Calculated volume per atom and effective electron mass of crystals that contain boron

This table gives the volume per atom and effective electron mass of 13 crystals that contain boron as calculated with r2SCAN+D3(BJ) in GPAW 26.7.0. The mean atomic mass is given for reference and is obtained from the formula alone.

| crystal | structure | volume per atom (Å³) | mean atomic mass (u) | electron mass (mₑ) |
|---|---|---|---|---|
| Na3BS3 | C2/c | 19.74 | 25.1 | 1.655 |
| Na6B2Se5S | P1 | 22.11 | 41.9 | 1.486 |
| Na3BSe2S | Cc | 21.70 | 38.5 | 1.451 |
| Al3B5N8 | P-6m2 | 11.44 | 15.4 | 1.054 |
| B4PN3 | R-3m | 11.05 | 14.5 | 0.704 |
| LiBe2BO3F2 | R32 | 8.81 | 13.5 | 0.652 |
| RbBe2BO3F2 | R32 | 12.10 | 22.3 | 0.542 |
| CsBe2BO3F2 | R32 | 13.37 | 27.5 | 0.505 |
| BN | zinc blende | 5.83 | 12.4 | 0.375 |
| B3AsP2 | I-4m2 | 12.17 | 28.2 | 0.318 |
| BP | zinc blende | 11.55 | 20.9 | 0.303 |
| AlB3P4 | Imm2 | 18.24 | 22.9 | 0.250 |
| B2PN | P-6m2 | 13.22 | 16.7 | 0.123 |

No crystal here exceeds Na6B2Se5S in volume per atom, which reaches 22.11 Å³, and none falls below BN, which comes to 5.83 Å³. Crystals with a larger volume per atom tend to have a higher mean atomic mass as well. AlB3P4 and B3AsP2 go against this tendency: AlB3P4 has the larger volume per atom (18.24 Å³ against 12.17 Å³), yet its mean atomic mass is lower, 22.9 u against 28.2 u. A mean volume per atom of 21.18 Å³ is found for the 3 crystals that contain sulfur, compared with 11.78 Å³ for all others.